Overview of density and volume per atom in crystals of two elements

For 10 crystals of two elements, the density and volume per atom were calculated with PBEsol in VASP 6.6.1. The results are given below. The column for mean atomic mass is derived from the formula of each crystal and involves no calculation.

```
crystal	structure	density (g/cm³)	volume per atom (Å³)	mean atomic mass (u)
CoF2	rutile	4.8	11.3	32.3
PdSb2	C2/c	7.9	24.6	116.6
Pd3Sn	I4/mmm	11.6	15.7	109.5
Nb8Cr	I4/mmm	8.7	16.8	88.4
InBi	Pmmn	9.3	29.0	161.9
HfGa2	I4_1/amd	10.4	16.9	106.0
Li3Al	I4/mmm	1.2	16.6	12.0
GaFe2	P6/mmm	8.5	11.8	60.5
FeCo	C2/m	8.8	10.9	57.4
HgSb	Pbca	9.3	28.8	161.2
```

The mean atomic mass mostly increases along with the volume per atom, with some exceptions. One exception is Nb8Cr compared with Pd3Sn. Its volume per atom of 16.8 Å³ exceeds the 15.7 Å³ of Pd3Sn, while its mean atomic mass of 88.4 u is lower than the 109.5 u of Pd3Sn. The largest and smallest values of volume per atom are found for InBi (29.0 Å³) and FeCo (10.9 Å³) respectively.